### Calculated lattice parameter c, formation energy and density of crystals of space group Pmmn that contain vanadium

For 9 crystals of space group Pmmn that contain vanadium, the table shows the lattice parameter c, formation energy and density. These were obtained from PBEsol calculations in VASP.

```
crystal	c (Å)	formation energy (eV/atom)	density (g/cm³)
VNi3	4.3301	-0.27	8.8
LiV2O5	4.5597	-2.40	3.4
V2Se5	4.7168	-0.28	4.8
NaV2O5	4.8446	-2.41	3.5
VNi4Mo	5.0644	-0.19	9.2
TiV	5.0809	0.15	5.6
NbVNi4	5.1939	-0.25	8.9
TaVNi4	6.0106	-0.28	10.8
HfVNi4	6.1686	-0.34	10.3
```

The table shows a link between the two properties. A higher density mostly comes with a larger lattice parameter c. VNi3 does not fit the pattern when set beside NaV2O5. Its density is higher (8.8 g/cm³ against 3.5 g/cm³). Its lattice parameter c is smaller (4.3301 Å against 4.8446 Å). The lattice parameter c of HfVNi4 is 6.1686 Å, the largest in the table. The lattice parameter c of VNi3 is 4.3301 Å, the smallest. Among the crystals, 5 contain nickel. Their mean lattice parameter c is 5.3535 Å, against 4.8005 Å for the rest.